For 9 cobalt-doped crystals, I calculated the distance to the site's neighbours, substitution energy and density of states near the Fermi level with r2SCAN+rVV10 in the unnamed plane-wave code. The results are in the table below.

| crystal | crystal structure | defect | mean distance to neighbours (Å) | substitution energy (eV) | DOS within 0.4 eV of the Fermi level (states/eV per atom) |
|---|---|---|---|---|---|
| Pd2Si | P-62m | Co-doped, cell of 27 atoms | 2.277 | 0.9 | 0.28 |
| GaFe3 | Fm-3m | Co-doped, cell of 32 atoms | 2.472 | −0.1 | 0.74 |
| TaAl5Rh4 | P4/mmm | Co-doped, cell of 40 atoms | 2.579 | 2.2 | 0.28 |
| MnAl2FeRh4 | P4/mmm | Co-doped, cell of 32 atoms | 2.584 | 1.2 | 0.23 |
| Ni2Ge | P6_3/mmc | Co-doped, cell of 36 atoms | 2.592 | 0.5 | 0.56 |
| VIr3 | Cu3Au type | Co-doped, cell of 32 atoms | 2.646 | 0.8 | 0.58 |
| Ir5Sn7 | I4mm | Co-doped, cell of 36 atoms | 2.695 | 0.8 | 0.35 |
| PtMo3 | Pm-3n | Co-doped, cell of 32 atoms | 2.728 | 0.8 | 0.95 |
| Au | fcc | Co-doped, cell of 27 atoms | 2.845 | 1.2 | 0.47 |

The substitution energy is highest for Co-doped TaAl5Rh4 and lowest for Co-doped GaFe3, at 2.2 eV and −0.1 eV. Crystals with a higher substitution energy tend, on the whole, to have a lower density of states near the Fermi level. This does not hold for Co-doped PtMo3 and Co-doped Ni2Ge. The substitution energy of Co-doped PtMo3 is higher, at 0.8 eV against 0.5 eV, but its density of states near the Fermi level is higher, at 0.95 states/eV per atom against 0.56 states/eV per atom. For clarity, the defects carry no charge, and the energies assume that atoms are exchanged with the pure elements.